**Progress table: band gaps of crystals that contain zirconium**

The table below lists the band gaps I have calculated so far for 11 crystals that contain zirconium, using r2SCANh in VASP 6.6.1. The crystal structures used here had already been relaxed with PBEsol before I ran these calculations. Unlike the other columns, the mean atomic mass needs no calculation beyond the formula.

| crystal | structure | band gap (eV) | mean atomic mass (u) |
|---|---|---|---|
| ZrCoBi | half-Heusler | 1.6 | 120 |
| ZrHfPb2Se6 | Cm | 1.7 | 116 |
| ZrSnPb2Se6 | Cm | 1.4 | 110 |
| ZrNiSn | half-Heusler | 0.9 | 90 |
| ZrTiPb2O6 | Amm2 | 3.4 | 65 |
| ZrTiPb2O6 | P4/mmm | 2.7 | 65 |
| ZrTi2Pb3O9 | Pm | 3.2 | 64 |
| ZrHfO4 | I4_1/a | 5.8 | 56 |
| ZrHfO4 | Pc | 5.2 | 56 |
| BaZrO3 | cubic perovskite | 4.5 | 55 |
| ZrHf2TiO8 | P-42m | 4.8 | 52 |

- ZrHfO4 (I4_1/a) comes out with the largest band gap in the table, 5.8 eV, while the smallest band gap, 0.9 eV, belongs to ZrNiSn.
- On the whole, a smaller band gap is mostly found in the crystals whose mean atomic mass is higher.
- The trend fails for ZrCoBi and ZrNiSn. ZrCoBi leads in mean atomic mass, 120 u to 90 u, and yet its band gap of 1.6 eV is larger than the 0.9 eV of ZrNiSn.
- Among the crystals that contain oxygen, 7 in all, the band gap averages 4.2 eV, against 1.4 eV for the others.